# Films with (111) faces compared by density of states near the Fermi level, work function and maximum atomic spin moment

The table below lists the density of states near the Fermi level, work function and maximum atomic spin moment of 12 films with (111) faces, calculated with PBEsol in SIESTA. Prior to the calculations, each structure was relaxed with PBE.

```
crystal         crystal structure                    film  DOS within 0.2 eV of the Fermi level (states/eV per atom)  work function (eV)  max. spin moment of an atom (μB)
Fe(111)                       bcc                   9.0 Å                                                       1.10                 3.5                             3.035
Mn3Fe3Pt2(111)                  –  9 Å, Mn at the surface                                                       1.08                 4.6                             3.739
MnNi3(111)             Cu3Au type                   6.2 Å                                                       1.32                 4.7                             3.646
MnNi6Pt(111)                    –  8 Å, Mn at the surface                                                       1.33                 4.7                             3.797
Ni6PtGe(111)                    –  8 Å, Ge at the surface                                                       1.58                 4.8                             0.537
Fe3Pt(111)             Cu3Au type                   4.3 Å                                                       1.19                 4.8                             2.988
FeNi6Pt(111)                    –  8 Å, Fe at the surface                                                       1.43                 4.8                             3.070
Fe3Ni3Pt2(111)                  –  9 Å, Ni at the surface                                                       0.98                 5.0                             2.915
FeNi3(111)             Cu3Au type                   6.1 Å                                                       0.93                 5.0                             2.983
Ni3Pt(111)                      –  8 Å, Pt at the surface                                                       1.72                 5.1                             0.786
VPt3(111)              Cu3Au type                   9.1 Å                                                       1.23                 5.4                             1.262
Fe3Pt2Os3(111)                  –  9 Å, Os at the surface                                                       1.06                 5.6                             2.569
```

Of all entries, MnNi6Pt(111) has the largest maximum atomic spin moment at 3.797 μB, while Ni6PtGe(111) has the smallest at 0.537 μB. Crystals with a larger work function mostly have a smaller maximum atomic spin moment, though not in every case. One exception: Fe3Pt2Os3(111) has the larger work function (5.6 eV against 4.8 eV for Ni6PtGe(111)), yet its maximum atomic spin moment (2.569 μB) is larger than that of Ni6PtGe(111) (0.537 μB). Of the crystals in the table, 3 contain manganese. Their mean maximum atomic spin moment is 3.727 μB, compared with 2.238 μB for the remainder.